We calculated the Young's modulus, formation energy and elastic constant C11 of 16 crystals that contain sulfur with PBEsol. The calculations were run in VASP 6.6.1. The results are in the table.

```
crystal,structure,Young's modulus (GPa),formation energy (eV/atom),C11 (GPa)
Zn2HgS3,P3m1,68.74,-0.566,105.66
TaCu3S4,P-43m,68.64,-0.627,105.07
BeSO4,I-4,74.03,-1.958,80.99
Zn4HgS5,R3m,76.88,-0.663,115.64
BeCdSeS,R3m,72.34,-0.677,98.82
SnPb4Te3S2,R-3m,72.95,-0.400,87.63
Zn3HgS4,P3m1,72.98,-0.625,104.87
In2CdS4,I-4,40.97,-0.588,40.54
ZnBeS2,I-42d,121.65,-0.947,132.65
CaYSbS,P4/mmm,95.16,-1.581,104.78
Cd4TeSe2S,P-42m,41.64,-0.510,63.37
CdAg2SiS4,I-42m,50.14,-0.456,85.06
Ga2TeS2,I4_1md,48.19,-0.566,58.62
Sr2Cu2SeSF2,P4mm,90.43,-2.094,138.86
CaSn3S4,Pm-3m,82.09,-0.900,149.64
Pb2SeS,R-3m,79.76,-0.543,96.97
```

In the table, the elastic constant C11 ranges from 40.54 GPa for In2CdS4 to 149.64 GPa for CaSn3S4. So CaSn3S4 has the highest elastic constant C11 and In2CdS4 the lowest elastic constant C11. In most cases, a higher elastic constant C11 goes with a higher Young's modulus. There may be exceptions. Compare Zn2HgS3 with Pb2SeS. The elastic constant C11 is higher for Zn2HgS3 (105.66 GPa) than for Pb2SeS (96.97 GPa). But the Young's modulus of Zn2HgS3 (68.74 GPa) is lower than that of Pb2SeS (79.76 GPa). The mean elastic constant C11 is 71.95 GPa for the 4 crystals that contain cadmium. It is 106.78 GPa for the other crystals.